**Transverse speeds of sound for a set of crystals that contain silicon**

Calculations with PET-OMat-S in UPET were carried out for 15 crystals that contain silicon, and the resulting transverse speeds of sound are collected in the table. Unlike the other columns, the mean atomic mass is taken from the formula rather than from the calculations.

```
crystal           structure  mean atomic mass (u)  transverse speed of sound (km/s)
SiC3                   Imm2                    16                             8.166
Si5GeSnC5                Cm                    33                             5.221
Mn2CoSi               F-43m                    49                             3.960
Si20Ge2SnPb              P1                    43                             3.924
Fe2SiGe                P2_1                    53                             3.797
LiGaSi         half-Heusler                    35                             3.717
Si3GeO8                  C2                    24                             3.654
Si6GeSn2C3               Cm                    43                             3.381
ZrTa3Si4                 Pm                    93                             3.234
ZrHfW2Si4                Pm                    94                             3.012
Zr2Ni4PdIrSi8            Pm                    59                             2.838
CoPd2PtSi4               Pm                    72                             2.796
SiGe4C                   Cm                    55                             2.695
ZrPtSi2                Pmma                    86                             2.577
TiTaW2Si4              Pmm2                    89                             2.531
```

- The highest transverse speed of sound in the table is found for SiC3 (8.166 km/s), and the lowest transverse speed of sound for TiTaW2Si4 (2.531 km/s).
- A higher transverse speed of sound mostly goes together with a lower mean atomic mass in this table.
- Exceptions exist, such as Mn2CoSi compared with Si3GeO8. The transverse speed of sound of Mn2CoSi (3.960 km/s) is higher than that of Si3GeO8 (3.654 km/s), but its mean atomic mass (49 u) is higher than 24 u.

Calculations of this type do not establish that the crystals can be made, and a number of them exist only on paper.